### Calculated mean nearest-neighbour distance, elastic constant C33, elastic constant C11 and density of crystals of space group P4/mmm

Calculations with PET-MAD-S 1.6 in UPET gave the mean nearest-neighbour distance, elastic constant C33, elastic constant C11 and density of 9 crystals of space group P4/mmm, which are collected in this table.

| crystal | mean nearest-neighbour distance (Å) | C33 (GPa) | C11 (GPa) | density (g/cm³) |
|---|---|---|---|---|
| Ba2HfNbO6 | 2.2291 | 329 | 337.2 | 7.5 |
| ScInN2 | 2.2856 | 325 | 391.4 | 6.5 |
| TiAl2Cu | 2.6204 | 163 | 196.4 | 4.8 |
| Sc2AlGaAs4 | 2.6882 | 150 | 152.6 | 5.1 |
| ZrAg5 | 2.9066 | 116 | 112.4 | 9.5 |
| Ag3Au | 2.9091 | 115 | 135.9 | 12.3 |
| MgAl | 2.9631 | 105 | 108.9 | 2.3 |
| MgSnTeSe | 2.9697 | 99 | 92.4 | 5.4 |
| Cs3K2Cl5 | 3.4275 | 45 | 43.5 | 3.4 |

The highest elastic constant C11 in the table, 391.4 GPa, was found for ScInN2. The lowest, 43.5 GPa, was found for Cs3K2Cl5. Where the elastic constant C11 was higher, the mean nearest-neighbour distance was usually smaller. One counterexample was ScInN2, whose elastic constant C11 of 391.4 GPa was higher than that of Ba2HfNbO6, at 337.2 GPa. Its mean nearest-neighbour distance, 2.2856 Å, was nevertheless larger than the 2.2291 Å found for Ba2HfNbO6.